In the table that follows, 14 crystals of three elements are listed together with their band gap on the k-point mesh and net spin moment per atom, as calculated with r2SCAN in VASP 6.6.1. Prior to these calculations, the structures had been relaxed with PBE+U. Zero stands for any gap under 0.1 eV. Unlike the other quantities, the mean atomic mass follows from the formula and is not a calculated result.

| crystal | gap on the k-point mesh (eV) | mean atomic mass (u) | net moment per atom (μB) |
|---|---|---|---|
| HfMnO3 (Pnma) | 3.39 | 56.29 | 0.0 |
| V2Ag4O7 (P-3m1) | 0.86 | 49.64 | 0.0 |
| Mn3PbO7 (P2_1/m) | 0.00 | 44.00 | 0.8 |
| Cr4PbO8 (R-3m) | 0.00 | 41.78 | 0.8 |
| Cr2SnO4 (Ama2) | 0.00 | 40.96 | 0.9 |
| Ba2V3O9 (P2_1) | 0.46 | 40.82 | 0.1 |
| V2Cu6O7 (P2_1/c) | 0.00 | 39.68 | 0.1 |
| CdNi4O7 (C2/c) | 0.00 | 38.26 | 0.0 |
| MnGa2O4 (spinel) | 1.58 | 36.91 | 0.0 |
| Mn6GaO8 (R-3m) | 0.00 | 35.16 | 1.7 |
| K4Fe2O5 (P2_1/c) | 2.48 | 31.64 | 0.0 |
| Mn3NiO7 (R-3) | 1.37 | 30.50 | 0.6 |
| MnBO3 (C2/c) | 0.14 | 22.75 | 0.8 |
| Li2VF6 (P4_2/mnm) | 0.84 | 19.87 | 0.1 |

- A tendency is seen for the band gap on the k-point mesh to decrease as the net spin moment per atom increases: crystals with a larger net spin moment per atom mostly show a smaller band gap on the k-point mesh.
- Comparison of Mn3NiO7 with CdNi4O7 shows a departure from this pattern. The net spin moment per atom of Mn3NiO7 is larger (0.6 μB compared with 0.0 μB), whereas its band gap on the k-point mesh is larger (1.37 eV compared with 0.00 eV).
- A further exception is provided by MnBO3 and V2Cu6O7. The larger net spin moment per atom is found for MnBO3 (0.8 μB against 0.1 μB), yet its band gap on the k-point mesh of 0.14 eV is larger than the 0.00 eV obtained for V2Cu6O7.